For each of 20 point defects in crystals that contain antimony, the table shows the density of states near the Fermi level and distance to the site's neighbours. These figures were computed with PBEsol, using VASP.

```
crystal     crystal structure                                            defect  DOS within 0.4 eV of the Fermi level (states/eV per atom)  mean distance to neighbours (Å)
InBSbN                   P3m1                        Si-doped, cell of 36 atoms                                                       0.17                            1.765
NiSb                NiAs type                                          12.5% Fe                                                       0.58                            2.558
Mo3Sb7                  Im-3m                                          3.57% Sn                                                       0.86                            2.945
Sb2Te3                   Immm                                          16.7% Bi                                                       0.56                            3.142
MgAgSb           half-Heusler                         S-doped, cell of 24 atoms                                                       0.20                            2.776
Ga2InSbAs2               P3m1                                          12.5% Cd                                                       0.12                            2.680
Ag3Sb                    Pmm2                                          8.33% Zn                                                       0.30                            2.965
AuSb2                    Pa-3                                          6.25% Bi                                                       0.41                            2.875
GaBSb2                    R3m                        Si-doped, cell of 28 atoms                                                       0.11                            2.221
Ga2SbP                   P3m1                        Si-doped, cell of 36 atoms                                                       0.17                            2.434
InSb                     Cmcm                        Hf-doped, cell of 24 atoms                                                       0.39                            3.103
In4Sb3N                 P-4m2                                          12.5% Cd                                                       0.24                            2.460
Tl2BiSb                P4/mmm                         S-doped, cell of 32 atoms                                                       0.53                            3.357
AlGaSbP                   R3m                        Ge-doped, cell of 32 atoms                                                       0.09                            2.420
NiSbS                   P2_13                                            25% Pb                                                       0.46                            2.631
ScGaSb2                  R-3m                                          14.3% Zn                                                       0.65                            2.804
In4Sb2AsP                  Cm     25% Si, +3% biaxial strain in the (001) plane                                                       0.18                            2.609
Ga4SbAs2P                 R3m                                            25% Si                                                       0.13                            2.419
Sb                       R-3m  12.5% Pb, −1% biaxial strain in the (0001) plane                                                       0.35                            3.107
PtSb2                    Pa-3                                          12.5% Pb                                                       0.36                            2.794
```

The density of states near the Fermi level mostly follows the distance to the site's neighbours. A larger distance to the site's neighbours usually comes with a higher density of states near the Fermi level. Not every crystal fits. Ag3Sb with 8.33% Zn has the larger distance to the site's neighbours (2.965 Å, against 2.558 Å for NiSb with 12.5% Fe) but the lower density of states near the Fermi level (0.30 states/eV per atom, against 0.58 states/eV per atom). The density of states near the Fermi level ranges from 0.09 states/eV per atom for Ge-doped AlGaSbP to 0.86 states/eV per atom for Mo3Sb7 with 3.57% Sn. The 4 crystals that contain phosphorus have a mean density of states near the Fermi level of 0.14 states/eV per atom. For the others, the mean is 0.39 states/eV per atom.